Below are the densities of states near the Fermi level for 8 crystals of space group Pmm2, calculated with PBEsol as implemented in ABINIT. The mean atomic mass given in the table is derived from the formula alone.

```json
[
  {"crystal": "TaW2MoC4", "mean atomic mass (u)": 86.58, "DOS within 0.2 eV of the Fermi level (states/eV per atom)": 0.4},
  {"crystal": "KGaTeO", "mean atomic mass (u)": 63.10, "DOS within 0.2 eV of the Fermi level (states/eV per atom)": 0.2},
  {"crystal": "K2In2TeSO2", "mean atomic mass (u)": 62.44, "DOS within 0.2 eV of the Fermi level (states/eV per atom)": 0.2},
  {"crystal": "K2Ga2TeSO2", "mean atomic mass (u)": 51.16, "DOS within 0.2 eV of the Fermi level (states/eV per atom)": 0.2},
  {"crystal": "KGaSeO", "mean atomic mass (u)": 50.95, "DOS within 0.2 eV of the Fermi level (states/eV per atom)": 0.2},
  {"crystal": "MgVPBr", "mean atomic mass (u)": 46.53, "DOS within 0.2 eV of the Fermi level (states/eV per atom)": 0.7},
  {"crystal": "AlBSbN", "mean atomic mass (u)": 43.39, "DOS within 0.2 eV of the Fermi level (states/eV per atom)": 0.3},
  {"crystal": "KGaSO", "mean atomic mass (u)": 39.22, "DOS within 0.2 eV of the Fermi level (states/eV per atom)": 0.1}
]
```

MgVPBr has the highest density of states near the Fermi level in the table at 0.7 states/eV per atom, while KGaSO has the lowest at 0.1 states/eV per atom. There is no obvious connection between the mean atomic mass and the density of states near the Fermi level across these crystals. The mean density of states near the Fermi level is 0.2 states/eV per atom over the 5 crystals that contain potassium and 0.5 states/eV per atom over the others.